### Computed defect formation energy, maximum shift of a host atom and outward shift of the neighbours for point defects in crystals that contain aluminium

For 10 point defects in crystals that contain aluminium, the defect formation energy, maximum shift of a host atom and outward shift of the neighbours have been calculated with PBE, using GPAW. The results are collected in the table below.

| crystal | crystal structure | defect | defect formation energy (eV) | max. shift of a host atom (Å) | mean outward shift of neighbours (Å) |
|---|---|---|---|---|---|
| Cr4AlCuS8 | F-43m | S vacancy (next to 1 Al and 3 Cr), cell of 27 atoms | 3.36 | 0.4 | -0.08 |
| Al2GaInSe4 | – | Se vacancy (next to 2 Al and 1 Ga), sheet, cell of 31 atoms | 3.23 | 0.4 | -0.18 |
| GaAlAs2 | P3m1 | As vacancy (next to 1 Al and 3 Ga), +2.4% biaxial strain in the (0001) plane, cell of 31 atoms | 3.06 | 0.4 | -0.12 |
| NbAl10W | P312 | Al vacancy (site 3 of 5), cell of 35 atoms | 2.02 | 0.1 | -0.02 |
| AlInAsP | R3m | P-on-In antisite, cell of 28 atoms | 1.50 | 0.2 | -0.06 |
| Al3Cu | P4/mmm | Al vacancy (next to 8 Al and 4 Cu), cell of 31 atoms | 0.91 | 0.1 | -0.04 |
| Al | fcc | Al vacancy, cell of 26 atoms | 0.61 | 0.0 | -0.04 |
| MgAl2 | I4/mmm | Al-on-Mg antisite, cell of 27 atoms | -0.05 | 0.0 | -0.03 |
| ZnAlInS4 | R3m | Al-on-Zn antisite, cell of 28 atoms | -0.12 | 0.3 | -0.07 |
| Al3InN4 | Pm-3m | Al-on-In antisite, cell of 32 atoms | -4.93 | 0.1 | -0.12 |

The values of outward shift of the neighbours are bounded by those of the Al vacancy in NbAl10W and the Se vacancy in Al2GaInSe4, at -0.02 Å and -0.18 Å respectively. The table shows a tendency for the outward shift of the neighbours to decrease as the maximum shift of a host atom increases, though not without exceptions. The Al vacancy in NbAl10W and the Al vacancy in Al form an exception: the larger maximum shift of a host atom belongs to the Al vacancy in NbAl10W (0.1 Å, compared with 0.0 Å), whereas its outward shift of the neighbours (-0.02 Å) is larger than that of the Al vacancy in Al (-0.04 Å). The tendency is not followed by the Al-on-Zn antisite in ZnAlInS4 and the Al-on-In antisite in Al3InN4 either. For the Al-on-Zn antisite in ZnAlInS4 the maximum shift of a host atom is 0.3 Å and for the Al-on-In antisite in Al3InN4 it is 0.1 Å, so that the Al-on-Zn antisite in ZnAlInS4 has the larger maximum shift of a host atom. Its outward shift of the neighbours, however, is larger: -0.07 Å for the Al-on-Zn antisite in ZnAlInS4 against -0.12 Å for the Al-on-In antisite in Al3InN4. A distinction can be drawn between the 4 crystals that contain indium, with a mean outward shift of the neighbours of -0.11 Å, and the rest, with -0.06 Å.